Calculated distance to the site's neighbours and change in volume per atom of point defects in crystals that contain palladium

The values below are distance to the site's neighbours and change in volume per atom of 9 point defects in crystals that contain palladium, computed with LDA as implemented in the unnamed plane-wave code.

```
crystal,crystal structure,defect,mean distance to neighbours (Å),change in volume (%)
NiPdSi,P-62m,16.7% Pt,2.616,0.282
CoNiPd2Ge4,Pm,25% Ga,2.552,-0.534
PdPtSi2,Pmc2_1,"As-doped, cell of 32 atoms",2.636,0.965
PdAsP,Cc,25% Ag,2.448,2.105
La7PdRuTe2,Cm,16.7% Cl,3.157,-1.458
PdAs2,C2/c,"Pt-doped, cell of 54 atoms",2.409,0.093
Co3Pd,Pmm2,8.33% Cu,2.533,0.554
Co2Ni2Pd,I4mm,"Ag-doped, cell of 25 atoms",2.592,2.176
LaPd2As2,I4/mmm,"Au-doped, cell of 25 atoms",2.593,1.052
```

Of all entries, La7PdRuTe2 with 16.7% Cl has the largest distance to the site's neighbours, 3.157 Å, and Pt-doped PdAs2 the smallest, 2.409 Å. Sorting by distance to the site's neighbours gives no clear order in change in volume per atom. For the 3 crystals that contain arsenic, the mean distance to the site's neighbours comes to 2.483 Å. The remaining crystals average 2.681 Å.